**Films with (001) faces that contain tellurium, with calculated density of states near the Fermi level and surface energy**

The table below lists density of states near the Fermi level and surface energy for 10 films with (001) faces that contain tellurium, calculated with PBE in VASP 6.6.1.

```
crystal       crystal structure    film  DOS within 0.2 eV of the Fermi level (states/eV per atom)  surface energy (J/m²)
LaTe(001)             rock salt  13.0 Å                                                      0.766                    0.4
TaTeS(001)                F-43m  16.0 Å                                                      0.508                    0.2
PdPtTe2(001)               C2/m  13.6 Å                                                      0.644                    0.6
Hf5Te4(001)                I4/m   5.7 Å                                                      0.792                    1.0
Ti5Te4(001)                I4/m   7.4 Å                                                      1.420                    1.1
PtBiTe(001)               P2_13  10.1 Å                                                      0.427                    0.4
ZrTe(001)                  Pnma  14.1 Å                                                      0.805                    1.0
MnTe2(001)                 Pa-3   9.6 Å                                                      0.663                    0.3
InTe(001)             rock salt  18.9 Å                                                      0.469                    0.2
Ni3Te2(001)              P2_1/m  15.2 Å                                                      0.840                    0.6
```

The data show that a higher surface energy is usually found alongside a higher density of states near the Fermi level. Against the tendency, LaTe(001) shows a higher density of states near the Fermi level than PdPtTe2(001) (0.766 states/eV per atom against 0.644 states/eV per atom) together with a lower surface energy (0.4 J/m² against 0.6 J/m²).